## Computed volume per atom, degree of spin polarisation near the Fermi level and formation energy for a set of crystals that contain oxygen

Each row of the table corresponds to one of 9 crystals that contain oxygen and gives its volume per atom, degree of spin polarisation near the Fermi level and formation energy. The values were calculated with LDA using CP2K.

```
crystal,structure,volume per atom (Å³),degree of spin polarisation (%),formation energy (eV/atom)
InCuSn2O6,Amm2,13.1,86,-1.1777
TiAlO3,R3c,9.2,97,-3.2009
ZnCuO2,P-4m2,11.2,79,-1.0792
VO2,P4_2/mnm,9.3,65,-2.6990
GaCuO2,P-6m2,11.1,67,-1.1004
Cr2SeI2O,Pmm2,22.5,96,-0.7579
KYCu2O4,Amm2,12.7,51,-1.7547
MgCuO2,P-6m2,10.6,7,-1.7196
TiFeO3,R3c,9.8,100,-2.5240
```

The volumes per atom do not follow the degrees of spin polarisation near the Fermi level in any clear way across this set. TiAlO3 and Cr2SeI2O have nearly the same degree of spin polarisation near the Fermi level, 97 % and 96 %, but clearly different volumes per atom, 9.2 Å³ and 22.5 Å³.